# Crystals of three elements compared by mean nearest-neighbour distance, birefringence and maximum zone-centre phonon frequency without LO shift

Calculations with PBEsol in VASP give the mean nearest-neighbour distance, birefringence and maximum zone-centre phonon frequency without LO shift shown here. The set holds 15 crystals of three elements.

```
crystal,mean nearest-neighbour distance (Å),"birefringence, extraordinary less ordinary index","max. phonon at Γ, no LO shift (cm⁻¹)"
Si7SnC8 (P3m1),1.90,0.09,931.0
Al5InN6 (R3),1.91,0.05,737.0
BaWO4 (I4_1/a),1.95,0.00,916.4
KAlO2 (Fd-3m),2.13,0.00,960.1
HfTiO4 (F-43m),1.83,0.00,991.5
TaRuBi (half-Heusler),2.70,0.00,213.1
Rb4SnS4 (P-43m),2.82,0.00,324.6
Na2PtCl6 (Fm-3m),2.54,0.00,360.3
Lu2Si2O7 (Fd-3m),1.88,0.00,787.5
Cs2PdF6 (Fm-3m),2.20,0.00,586.5
MgCd2F6 (P-3m1),2.20,0.00,446.6
SrBrF (P4/nmm),2.73,-0.04,288.1
LuAlO3 (R3c),1.93,-0.04,744.3
WPbO4 (I4_1/a),1.93,-0.07,895.2
YTaO4 (P-4m2),2.10,-0.26,664.3
```

Mean nearest-neighbour distance and maximum zone-centre phonon frequency without LO shift tend to move in opposite directions. Where the mean nearest-neighbour distance is larger, the maximum zone-centre phonon frequency without LO shift is mostly lower. Take KAlO2 and Al5InN6. KAlO2 has the larger mean nearest-neighbour distance, 2.13 Å against 1.91 Å. But its maximum zone-centre phonon frequency without LO shift is higher, 960.1 cm⁻¹ against 737.0 cm⁻¹. Maximum zone-centre phonon frequency without LO shift spans from 213.1 cm⁻¹ for TaRuBi to 991.5 cm⁻¹ for HfTiO4. So HfTiO4 has the highest maximum zone-centre phonon frequency without LO shift and TaRuBi the lowest maximum zone-centre phonon frequency without LO shift.